Crystals with the half-Heusler structure: calculated bulk modulus, density of states near the Fermi level and transverse speed of sound

The table lists the bulk modulus, density of states near the Fermi level and transverse speed of sound of 15 crystals with the half-Heusler structure, calculated with PBEsol in VASP.

| crystal | bulk modulus (GPa) | DOS within 0.2 eV of the Fermi level (states/eV per atom) | transverse speed of sound (km/s) |
|---|---|---|---|
| ZnGaAu | 97 | 0.3 | 1.06 |
| MnIrSb | 158 | 0.4 | 2.01 |
| HfNiSn | 139 | 0.8 | 2.80 |
| MgNiP | 117 | 0.5 | 3.03 |
| MgAgBi | 60 | 0.2 | 1.53 |
| AlCuGe | 92 | 0.2 | 1.44 |
| AlGaCo | 129 | 0.6 | 2.85 |
| InPtSn | 107 | 0.3 | 1.75 |
| RuMoSi | 230 | 0.2 | 3.20 |
| MgNiBi | 76 | 0.5 | 2.18 |
| ZnAlCo | 121 | 0.5 | 2.42 |
| DyPtBi | 89 | 2.9 | 1.74 |
| ZnCuAs | 91 | 0.1 | 1.49 |
| HfCoBi | 139 | 0.9 | 2.35 |
| LuZnSn | 68 | 0.5 | 1.74 |

The bulk modulus generally follows the transverse speed of sound: a higher transverse speed of sound mostly comes with a higher bulk modulus. Compare MgNiP and MnIrSb: the transverse speed of sound is 3.03 km/s for MgNiP and 2.01 km/s for MnIrSb, yet the bulk modulus of MgNiP, 117 GPa, is lower than that of MnIrSb, 158 GPa. Likewise, LuZnSn has a higher transverse speed of sound than ZnGaAu, with 1.74 km/s against 1.06 km/s, and yet the bulk modulus of LuZnSn, at 68 GPa, is lower than the value of 97 GPa for ZnGaAu. A mean transverse speed of sound of 2.67 km/s holds for the 3 crystals that contain nickel, and a mean of 1.97 km/s for all others. Of all entries, RuMoSi has the highest transverse speed of sound, 3.20 km/s, and ZnGaAu the lowest, 1.06 km/s.